The volume per atom and shear modulus shown here for 11 crystals that contain scandium are calculated values. UPET was used, with PET-OMAD-S as the method.

| crystal | structure | volume per atom (Å³) | shear modulus (GPa) |
|---|---|---|---|
| ScAl2GaN4 | R-3m | 9.3 | 161.8 |
| Y2Sc3N5 | C2/m | 12.4 | 137.5 |
| Sc3InN4 | Cmmm | 11.5 | 127.1 |
| Y2ScAlGaIn3N8 | Cm | 11.9 | 91.7 |
| Sc5AlN6 | Cm | 12.6 | 76.0 |
| Sc6SnB2Sb | P4/mmm | 19.4 | 70.4 |
| ScTaGa2Si2 | C2 | 15.9 | 45.8 |
| Li4Sc2TaNbS8 | C2/m | 16.3 | 42.0 |
| ScAlAg2 | Heusler | 17.2 | 29.2 |
| LaScAs2 | P4/mmm | 24.9 | 28.4 |
| ScBiS2 | C2/c | 23.8 | 20.0 |

- A tendency can be seen for the volume per atom to be smaller in crystals whose shear modulus is higher.
- This does not hold for every pair. Sc6SnB2Sb has a higher shear modulus than Li4Sc2TaNbS8 (70.4 GPa against 42.0 GPa), but a larger volume per atom (19.4 Å³ against 16.3 Å³).
- Of all crystals in the table, ScBiS2 has the lowest shear modulus (20.0 GPa) and ScAl2GaN4 the highest (161.8 GPa).
- Among the listed crystals, 5 contain nitrogen. Their mean shear modulus is 118.8 GPa, against 39.3 GPa for the others.